The density of states near the Fermi level and lattice parameter a of crystals with the Heusler structure that contain nickel as calculated

The table below lists the density of states near the Fermi level and lattice parameter a of 8 crystals with the Heusler structure that contain nickel, as I calculated them with LDA in Quantum ESPRESSO.

| crystal | DOS within 0.2 eV of the Fermi level (states/eV per atom) | a (Å) |
|---|---|---|
| NiAu2Sn | 0.541 | 6.35 |
| TiAlNi2 | 0.838 | 5.77 |
| TaInNi2 | 0.544 | 6.04 |
| HfGaNi2 | 0.685 | 5.94 |
| ScGaNi2 | 0.575 | 5.89 |
| NbGaNi2 | 0.581 | 5.86 |
| TiGaNi2 | 0.813 | 5.75 |
| NiCu2Sn | 0.400 | 5.91 |

The lattice parameter a of NiAu2Sn, 6.35 Å, is the largest in the table, and that of TiGaNi2, 5.75 Å, is the smallest. In most pairs of crystals, the one with the higher density of states near the Fermi level has the smaller lattice parameter a. The tendency does not hold for TaInNi2 and NiCu2Sn. The density of states near the Fermi level of TaInNi2 is higher (0.544 states/eV per atom against 0.400 states/eV per atom), but its lattice parameter a (6.04 Å) is larger than that of NiCu2Sn (5.91 Å). The same break occurs between HfGaNi2 and ScGaNi2, too. In my data HfGaNi2 has a density of states near the Fermi level of 0.685 states/eV per atom and ScGaNi2 one of 0.575 states/eV per atom, so the density of states near the Fermi level of HfGaNi2 is higher. Even so, the lattice parameter a of HfGaNi2 comes out at 5.94 Å, which is larger than the 5.89 Å of ScGaNi2.